## Calculated work function, layer spacing and density of states near the Fermi level for sheets that contain titanium

For this part of the report we calculated the work function, layer spacing and density of states near the Fermi level of 8 sheets that contain titanium using r2SCAN+D3(BJ) in VASP 6.6.1, and the results are collected in the table.

| crystal | form | work function (eV) | layer spacing (Å) | DOS within 0.2 eV of the Fermi level (states/eV per atom) |
|---|---|---|---|---|
| TiSe2 | parallel, Se over a deeper Se | 5.45 | 6.08 | 0.2 |
| TiClO | 2 layers | 5.15 | 7.57 | 0.5 |
| TiSeS | 2 layers | 5.57 | 5.93 | 0.2 |
| TiBrO | 2 layers | 4.83 | 7.93 | 0.5 |
| TiTe2 | 5 layers | 4.97 | 6.61 | 0.4 |
| TiNbSe | 2 layers | 4.39 | 9.77 | 0.6 |
| Ti2PTe2 | parallel, Te over Te | 5.01 | 10.26 | 0.4 |
| TiSnSe3S | 2 layers | 6.03 | 6.12 | 0.2 |

Looking at the layer spacing, the two ends are Ti2PTe2 (10.26 Å) and TiSeS (5.93 Å). Crystals with a larger layer spacing mostly also have a higher density of states near the Fermi level. Ti2PTe2 and TiClO depart from this pattern. The layer spacing is larger for Ti2PTe2 (10.26 Å) than for TiClO (7.57 Å), yet the density of states near the Fermi level of Ti2PTe2, at 0.4 states/eV per atom, is lower than the 0.5 states/eV per atom found for TiClO.